### Sheets that contain germanium and their calculated ionisation energy and band gap

Table 1 gives calculated values of ionisation energy and band gap for 11 sheets that contain germanium. The calculations used PBEsol and were run in Quantum ESPRESSO. The crystal structures were relaxed beforehand with PBE.

```
crystal,ionisation energy (eV),band gap (eV)
GeSn2Se6,5.93,0.445
GeTe,4.30,0.824
GeSn2S6,6.69,1.203
GeAs,5.25,1.343
Ge2AsP,5.42,1.453
GeP,5.69,1.543
Si2GeP3,5.81,1.700
GeC,4.94,2.044
GeSiC2,5.03,2.264
GeSnO2,5.47,2.892
GeO,5.69,2.991
```

Within this table, the ionisation energy and the band gap show no evident correlation.